Calculated maximum gap near the Fermi level and maximum atomic spin moment of point defects in crystals that contain nitrogen

For 12 point defects in crystals that contain nitrogen, the maximum gap near the Fermi level and maximum atomic spin moment were calculated with LDA using CP2K 2026.2, and the results are given in the table. The calculations were carried out on structures that had already been relaxed with PBEsol.

```
crystal      crystal structure                                                                 defect  max. gap near the Fermi level (eV)  max. spin moment of an atom (μB)
CrH12IN4Cl2               C2/m                                     N-on-Cl antisite, cell of 40 atoms                               1.643                              3.12
CsCSN                     Pnma                                             Ga-doped, cell of 32 atoms                               2.343                              0.89
GaAl3N4                   C222  Ga vacancy, −2.4% biaxial strain in the (110) plane, cell of 31 atoms                               2.020                              0.70
AlGa2BN4                    Pm                                            B vacancy, cell of 31 atoms                               2.224                              0.69
ScAlGa2N4                P-42m                                                                6.25% C                               1.514                              0.66
GaInN2                   P-4m2  Ga vacancy, −0.5% biaxial strain in the (001) plane, cell of 31 atoms                               0.251                              0.62
AlN                  rock salt                                             Sn-doped, cell of 54 atoms                               3.282                              0.53
Al3B5N8                     Cm                                              S-doped, cell of 32 atoms                               0.753                              0.44
MgGeN2                  Pna2_1                              N vacancy (site 2 of 2), cell of 31 atoms                               1.552                              0.30
Si3Ge3N8                    P3                              N vacancy (site 3 of 8), cell of 27 atoms                               2.159                              0.26
Ge3N4                    I-43d                                            N vacancy, cell of 27 atoms                               0.880                              0.19
YScGa4N6                    Cm                                                               8.33% Zn                               2.473                              0.17
```

The maximum gap near the Fermi level and the maximum atomic spin moment do not appear to be related in any systematic way here. Values of the maximum atomic spin moment range from 0.17 μB for YScGa4N6 with 8.33% Zn to 3.12 μB for the N-on-Cl antisite in CrH12IN4Cl2.